Listed below are 6 crystals of space group P6_3mc that contain sulfur with their shear modulus, volume per atom and Poisson's ratio. All values were computed with rVV10 using the unnamed plane-wave code.

```
crystal  shear modulus (GPa)  volume per atom (Å³)  Poisson's ratio
NiS2                    22.9                 16.79           0.3218
TiSeS                   20.4                 21.34           0.2774
ZrSeS                   19.4                 24.85           0.2735
GaInS2                  17.3                 24.84           0.2746
ZnPbS2                  16.1                 24.83           0.3415
In2SeS                  13.8                 29.13           0.2959
```

The volume per atom ranges from 16.79 Å³ for NiS2 to 29.13 Å³ for In2SeS. Crystals with a larger volume per atom tend to have a lower shear modulus. A deviation: ZrSeS has volume per atom 24.85 Å³ and shear modulus 19.4 GPa, while ZnPbS2 has volume per atom 24.83 Å³ and shear modulus 16.1 GPa. Although the volume per atom of ZrSeS is larger, its shear modulus is higher.